The table lists the net spin moments per atom of 13 crystals that contain antimony, calculated with PBE in FLEUR. Structures: relaxed with PBEsol prior to these calculations. The mean atomic mass is fixed by the formula and does not depend on the calculations.

| crystal | mean atomic mass (u) | net moment per atom (μB) |
|---|---|---|
| GdNiSb (half-Heusler) | 112.57 | 2.334 |
| EuReBiSb (I4/mmm) | 167.23 | 1.661 |
| CrSb (zinc blende) | 86.88 | 1.500 |
| MnCo2Sb (Heusler) | 73.64 | 1.486 |
| MnPtSb (half-Heusler) | 123.93 | 1.337 |
| HoNiSb (half-Heusler) | 115.13 | 1.307 |
| Mn2Cu2SbAs (P4mm) | 72.27 | 1.194 |
| InFe2Sb (P-6m2) | 87.07 | 0.982 |
| ErNiSb (half-Heusler) | 115.90 | 0.938 |
| TmNiSb (half-Heusler) | 116.46 | 0.547 |
| FeNiSbI (P3m1) | 90.80 | 0.283 |
| Mn2CuAgSb2 (P-4m2) | 87.47 | 0.000 |
| FeSb (Cmcm) | 88.80 | 0.000 |

The data show no systematic dependence of net spin moment per atom on mean atomic mass. Within the table, the 3 crystals that contain iron show a mean net spin moment per atom of 0.422 μB, compared with 1.230 μB for those that do not.